# Point defects in crystals that contain oxygen: calculated maximum shift of a host atom and defect formation energy

Here you find 12 point defects in crystals that contain oxygen with their maximum shift of a host atom and defect formation energy, each calculated with PBE in VASP.

```
crystal     crystal structure                                               defect  max. shift of a host atom (Å)  defect formation energy (eV)
MgGa4CdO8               F-43m                  Cd-on-Ga antisite, cell of 28 atoms                          0.239                           3.9
ScTaO4                   Cmmm  O vacancy (next to 2 Sc and 1 Ta), cell of 23 atoms                          0.173                           6.5
MgZn5O6                  P3m1            O vacancy (site 1 of 6), cell of 35 atoms                          0.279                           3.7
MgZn3Cd2O6               P3m1           Cd vacancy (site 2 of 2), cell of 35 atoms                          0.210                           4.5
Zn2Ni3O8               P6_3mc                    Zn interstitial, cell of 27 atoms                          0.159                          -1.7
RbLaRu2O6              P4/mmm            O vacancy (site 1 of 3), cell of 29 atoms                          0.136                           2.5
SrTiO3                   P4mm                         Sr vacancy, cell of 39 atoms                          0.099                           8.3
ZnO               zinc blende                         Zn vacancy, cell of 31 atoms                          0.208                           5.3
ZrHf3O8                  Pmm2    Zr-on-Hf antisite (site 1 of 2), cell of 24 atoms                          0.016                           0.3
Ba2ZrSnO6              P4/mmm                         Zr vacancy, cell of 39 atoms                          0.172                          15.7
Ba2LaCu3O7               Pmmm            O vacancy (site 2 of 4), cell of 25 atoms                          0.192                           0.8
SiO2                     C2/c            O vacancy (site 3 of 5), cell of 23 atoms                          0.190                           6.1
```

- The maximum shift of a host atom ranges from 0.016 Å for the Zr-on-Hf antisite in ZrHf3O8 up to 0.279 Å for the O vacancy in MgZn5O6.
- If you sort by maximum shift of a host atom, the defect formation energies come out with no clear pattern.
- Averaged over the 3 crystals that contain magnesium, the maximum shift of a host atom comes to 0.243 Å. The other crystals give a mean of 0.149 Å.
- The maximum shift of a host atom is 0.173 Å for the O vacancy in ScTaO4 and 0.172 Å for the Zr vacancy in Ba2ZrSnO6, almost equal. The defect formation energy, however, is 6.5 eV for the O vacancy in ScTaO4 and 15.7 eV for the Zr vacancy in Ba2ZrSnO6.

The defect energies assume neutral defects and atoms exchanged with the pure elements.